### Table of band gaps for crystals that contain lithium

The table below lists band gaps for 8 crystals that contain lithium, calculated with PBE+D3 in Quantum ESPRESSO. The structures used here come from earlier relaxations with PBEsol. The mean atomic masses were worked out from the formulas alone.

```
crystal,structure,band gap (eV),mean atomic mass (u)
LiInTe2,R-3m,0.000,94.2
CsLi2CuO2,I4/mmm,2.283,40.4
RbLi2CuO2,I4mm,2.507,32.5
KLi2CuO2,I4mm,2.541,24.8
LiAsF6,R-3,5.344,24.5
NaLi2CuO2,I4mm,2.470,22.1
Li5SbO5,C2/m,3.181,21.5
LiPF6,R-3,7.957,19.0
```

There is a tendency for the mean atomic mass to go down as the band gap goes up, with some exceptions. For KLi2CuO2 and NaLi2CuO2 the order is different: KLi2CuO2 has the larger band gap (2.541 eV versus 2.470 eV), while its mean atomic mass (24.8 u) is higher than that of NaLi2CuO2 (22.1 u). The series NaLi2CuO2 2.470 eV, KLi2CuO2 2.541 eV, RbLi2CuO2 2.507 eV shows no steady trend in the band gap down the group.